For this report I calculated the densities of 9 crystals of space group P-3m1 with rev-vdW-DF2, using VASP, and the results are collected in the table. I added the mean atomic mass for comparison. It is taken from the formula and is not an output of the calculations.

| crystal | density (g/cm³) | mean atomic mass (u) |
|---|---|---|
| Pt2SeS3 | 8.28 | 94 |
| HfTaSe4 | 8.05 | 113 |
| HfMo2Se6 | 7.28 | 94 |
| HfVSe4 | 6.76 | 91 |
| CrTe2 | 6.75 | 102 |
| ScInGe2Te5 | 5.98 | 105 |
| NbSeS | 5.57 | 68 |
| CdGe2I6 | 5.24 | 113 |
| TaSn2S6 | 5.20 | 68 |

I found the highest density for Pt2SeS3, at 8.28 g/cm³, while the lowest belongs to TaSn2S6, at 5.20 g/cm³. As far as this table shows, the density does not follow the mean atomic mass in any obvious way.